Point defects in crystals that contain germanium: calculated distance to the site's neighbours, change in volume per atom and substitution energy

This table collects PET-OMat-S results for the distance to the site's neighbours, change in volume per atom and substitution energy of 10 point defects in crystals that contain germanium. I performed the calculations with UPET.

| crystal | crystal structure | defect | mean distance to neighbours (Å) | change in volume (%) | substitution energy (eV) |
|---|---|---|---|---|---|
| HfGeO4 | I4_1/a | Nb-doped, cell of 24 atoms | 2.19 | -0.5 | 3.88 |
| W4Si5Ge3 | Amm2 | Al-doped, cell of 24 atoms | 2.69 | -0.1 | -0.57 |
| K2GeAs2 | Ibam | Sn-doped, cell of 30 atoms | 2.71 | 1.9 | 1.03 |
| Ni2SiGe | P2_1/m | In-doped, cell of 32 atoms | 2.56 | 2.3 | 1.10 |
| SiGe4 | R-3m | As-doped, cell of 30 atoms | 2.53 | 0.5 | 0.21 |
| Si6Ge5Sn | P3m1 | Mn-doped, cell of 36 atoms | 2.52 | -0.3 | 1.47 |
| Ge | P4_32_12 | Ni-doped, cell of 48 atoms | 2.36 | -0.5 | 1.02 |
| FeGe | P2_13 | Mn-doped, cell of 32 atoms | 2.68 | 0.7 | -0.13 |
| Cu2GeSe3 | Imm2 | In-doped, cell of 30 atoms | 2.64 | 1.1 | -0.67 |
| Pt3SiGe | Cmcm | Sb-doped, cell of 30 atoms | 2.69 | 1.6 | 0.59 |

In terms of distance to the site's neighbours, Sn-doped K2GeAs2 (2.71 Å) and Nb-doped HfGeO4 (2.19 Å) mark the two ends of the set. I observe a tendency for the distance to the site's neighbours to increase along with the change in volume per atom, with some exceptions. An exception: In-doped Ni2SiGe has a larger change in volume per atom than Al-doped W4Si5Ge3 (2.3 % against -0.1 %), yet its distance to the site's neighbours of 2.56 Å is smaller than the 2.69 Å of Al-doped W4Si5Ge3.